**Maximum shift of a host atom, density of states near the Fermi level and defect formation energy for a set of rhodium vacancies**

For 8 rhodium vacancies, the maximum shift of a host atom, density of states near the Fermi level and defect formation energy were calculated with PBEsol using GPAW 26.7.0, and the results are collected in the table below.

```
crystal  crystal structure                                                                defect  max. shift of a host atom (Å)  DOS within 0.4 eV of the Fermi level (states/eV per atom)  defect formation energy (eV)
RhTe2                 Pa-3                                          Rh vacancy, cell of 23 atoms                          0.073                                                       0.51                        -0.276
RhTe             NiAs type                                          Rh vacancy, cell of 31 atoms                          0.142                                                       0.63                        -0.054
Rh3Si2               P-3m1                           Rh vacancy (11-fold site), cell of 29 atoms                          0.221                                                       0.29                         1.109
Li4RhH4               I4/m                                          Rh vacancy, cell of 35 atoms                          0.410                                                       0.12                         1.667
AlRh3             P6_3/mmc                                          Rh vacancy, cell of 23 atoms                          0.054                                                       1.05                         1.752
RhB              NiAs type                                          Rh vacancy, cell of 31 atoms                          0.067                                                       0.18                         2.254
RhMo                  R-3m  Rh vacancy, −1% biaxial strain in the (0001) plane, cell of 31 atoms                          0.030                                                       1.00                         3.018
Nb3Rh                Pm-3n                                          Rh vacancy, cell of 31 atoms                          0.017                                                       0.97                         4.579
```

In most cases, a larger maximum shift of a host atom is accompanied by a lower defect formation energy. Compared with the Rh vacancy in RhTe2, the Rh vacancy in Li4RhH4 has the larger maximum shift of a host atom (0.410 Å against 0.073 Å) and nevertheless the higher defect formation energy (1.667 eV against -0.276 eV), contrary to the tendency.